Table of work function and density of states near the Fermi level for films that contain tin

Each row is one of 15 films that contain tin. The columns hold work function and density of states near the Fermi level. The values come from PBE calculations run in CP2K 2026.2.

```
crystal,crystal structure,film,work function (eV),DOS within 0.2 eV of the Fermi level (states/eV per atom)
Si2GeSnC2(100),I-4m2,7.0 Å,4.6,0.24
Ge2SnPb3C2(11-20),P3m1,10.3 Å,4.1,0.30
HfSnSe4(001),I4_1/a,13.7 Å,5.9,0.38
LiCuSn2(11-20),P-3m1,8.5 Å,4.1,0.39
InAuSn(110),I4mm,7.0 Å,4.3,0.44
InSn2(001),P2_1,9.0 Å,3.9,0.44
AuPdSn8(010),C222,17.7 Å,4.0,0.46
Ti2SnC(11-20),P6_3/mmc,4.8 Å,3.4,0.47
Ni3Sn2Sb2(001),C2/m,15.5 Å,4.2,0.50
CdSnTe3(11-20),R3m,6.6 Å,4.8,0.50
CdCu2Sn(11-20),P-6m2,6.3 Å,4.3,0.53
AuPdSn2(10-10),P-3m1,3.7 Å,4.4,0.54
CaZrCu2Sn2(11-20),R3m,9.0 Å,3.8,0.55
AgSnSe2(11-20),R-3m,4.1 Å,5.1,0.64
Ti3Sn(001),Cmcm,7.1 Å,4.3,1.84
```

Sorting by work function gives no clear order in density of states near the Fermi level. The work function ranges from 3.4 eV for Ti2SnC(11-20) to 5.9 eV for HfSnSe4(001).